Here we collect band gap and maximum atomic spin moment of 7 crystals that contain sodium, each value calculated with PBE using GPAW 26.7.0.

```
crystal      structure  band gap (eV)  max. spin moment of an atom (μB)
Na2Li4MnCl8     I4/mmm           2.38                              4.34
Rb2NaFeF6        Fm-3m           1.67                              4.13
Na3VSb2Cl2        Fmm2           0.00                              1.90
NaLiMn2Se4          Pm           0.00                              3.86
Na3CoO3          I-43m           0.72                              2.67
K2NaMnF6        I4/mmm           0.58                              3.60
Na2CoNiAs2       P-4m2           0.00                              1.12
```

The band gap and the maximum atomic spin moment tend to rise together here: a larger band gap usually comes with a larger maximum atomic spin moment. Not every pair follows the pattern. For Na3CoO3 and NaLiMn2Se4, the band gaps are 0.72 eV and 0.00 eV, so Na3CoO3 has the larger band gap, yet the maximum atomic spin moments are 2.67 μB and 3.86 μB, and the maximum atomic spin moment of Na3CoO3 is the smaller one. Averaged over the 3 crystals that contain manganese, the maximum atomic spin moment is 3.93 μB, against 2.46 μB for the rest.

Band gaps from PBE are usually smaller than measured ones.